We look at the volume per atom, Young's modulus and minimum optical phonon frequency of 14 crystals that contain calcium. The numbers are calculated, not measured. The method is PET-MAD-S 1.6+D3(BJ), and the program is UPET.

```
crystal            volume per atom (Å³)  Young's modulus (GPa)  min. optical phonon at Γ (cm⁻¹)
K2Ca2BrCl5 (Cmmm)                31.224                   19.1                           -73.95
CaCdI4 (P2/m)                    37.610                   21.1                            45.78
Ca2BrCl3 (P3m1)                  28.622                   25.8                            28.31
Ba3CaCl8 (Pm-3m)                 30.372                   33.7                            26.66
CaCu2SiSeS3 (Cm)                 19.789                   46.9                            57.29
Ca4CI4 (I4/mmm)                  28.829                   57.4                            61.93
Ca2H2BrCl (P4mm)                 17.862                   59.1                           107.93
Ca2AgSb (Heusler)                26.059                   60.9                            69.03
CaPbF4 (R-3m)                    15.298                   79.9                            86.86
CaAlBiO (P6_3mc)                 21.965                   83.6                            46.43
Ca2NF (P-3m1)                    15.307                   87.9                            66.25
Sr2CaF6 (P-3m1)                  15.166                   92.1                            82.70
SrCa2F6 (Immm)                   14.238                   95.2                           133.01
CaAlAsO (P6_3mc)                 18.170                  119.0                            84.35
```

The minimum optical phonon frequency and the volume per atom tend to move in opposite directions. A higher minimum optical phonon frequency mostly comes with a smaller volume per atom. Compare Ca2H2BrCl with Sr2CaF6. The minimum optical phonon frequency of Ca2H2BrCl is higher, 107.93 cm⁻¹ against 82.70 cm⁻¹. But the volume per atom of Ca2H2BrCl is larger, 17.862 Å³ against 15.166 Å³. The volume per atom is largest for CaCdI4 (37.610 Å³). It is smallest for SrCa2F6 (14.238 Å³).

The table lists negative phonon frequencies. By convention, a negative value here marks an imaginary frequency. The structure in this form is therefore not stable.